# Crystals that contain barium: effective electron mass and band gap

We use VASP with r2SCAN to calculate the effective electron mass and band gap of 9 crystals that contain barium. The table shows the results. The mean atomic mass does not come from the calculations. It follows directly from the chemical formula. Some of these crystals exist only on paper, and calculations like these do not reveal whether all of them can be made.

\begin{tabular}{lrrr}
\hline
crystal & mean atomic mass (u) & electron mass (mₑ) & band gap (eV) \\
\hline
BaHfS3 (P3m1) & 82 & 0.91 & 1.684 \\
Ba2SrSn4PbO12 (I4/mmm) & 62 & 0.23 & 1.881 \\
BaScNbSnO6 (R3m) & 49 & 1.00 & 2.364 \\
Ba2CaHf3O9 (P-3m1) & 66 & 0.49 & 4.176 \\
Ba2BiSbO6 (Fm-3m) & 70 & 0.33 & 2.168 \\
Ba3In2S3O3 (Imm2) & 71 & 0.42 & 1.027 \\
BaSrTi2O6 (P4/mmm) & 42 & 0.62 & 2.183 \\
BaHgGeSe4 (Ama2) & 104 & 0.47 & 1.639 \\
Ba4Zr3SnO12 (P4/mmm) & 57 & 0.59 & 3.467 \\
\hline
\end{tabular}

The band gap ranges from 1.027 eV for Ba3In2S3O3 up to 4.176 eV for Ba2CaHf3O9. As a rule, the table shows a smaller band gap for crystals whose mean atomic mass is higher. The trend breaks for Ba2CaHf3O9 and BaSrTi2O6. Although the mean atomic mass of Ba2CaHf3O9 is higher (66 u, compared with 42 u for BaSrTi2O6), the band gap of Ba2CaHf3O9 is larger (4.176 eV, compared with 2.183 eV).